VASP 6.6.1 was used to compute the distance to the site's neighbours, change in volume per atom and density of states near the Fermi level of 11 point defects in crystals that contain platinum with PBE. The table collects the results.

\begin{tabular}{lrrrrr}
\hline
crystal & crystal structure & defect & mean distance to neighbours (Å) & change in volume (\%) & DOS within 0.4 eV of the Fermi level (states/eV per atom) \\
\hline
Pt2Ge & P-62m & Sb-doped, cell of 27 atoms & 2.720 & 2.604 & 0.20 \\
Pt3IrSi3Ge & Pm & 16.7\% Ga & 2.727 & 1.566 & 0.29 \\
Ni3PtSi4 & Pm & 8.33\% Co, −1.2\% biaxial strain in the (010) plane & 2.479 & -0.254 & 0.30 \\
Pt3Te4Se2 & Cm & 12.5\% Bi & 2.796 & 0.844 & 0.32 \\
PdPtSi & half-Heusler & Fe-doped, cell of 24 atoms & 2.357 & -1.556 & 0.34 \\
InCuAgPt & Pmmm & 12.5\% Au & 2.904 & 0.773 & 0.37 \\
Li2PtOsO6 & R-3 & Ta-doped, cell of 40 atoms & 1.978 & 0.983 & 0.37 \\
LaInPtSi2 & Pmm2 & 25\% Ge & 2.680 & 1.958 & 0.37 \\
Al4Ni3Pt & P4/mmm & 16.7\% Ag & 2.609 & 4.460 & 0.38 \\
LaPt2Si2 & P4/nmm & 12.5\% Ge & 2.530 & 0.924 & 0.52 \\
Fe4PdPt3 & Cmmm & 8.33\% Ni & 2.651 & -1.049 & 0.77 \\
\hline
\end{tabular}

The density of states near the Fermi level ranges from 0.20 states/eV per atom for Sb-doped Pt2Ge up to 0.77 states/eV per atom for Fe4PdPt3 with 8.33% Ni. Does the density of states near the Fermi level follow the distance to the site's neighbours here? Not in any clear way. LaInPtSi2 with 25% Ge and Fe4PdPt3 with 8.33% Ni nearly match in distance to the site's neighbours (2.680 Å and 2.651 Å). Their density of states near the Fermi level values, 0.37 states/eV per atom and 0.77 states/eV per atom, are far apart.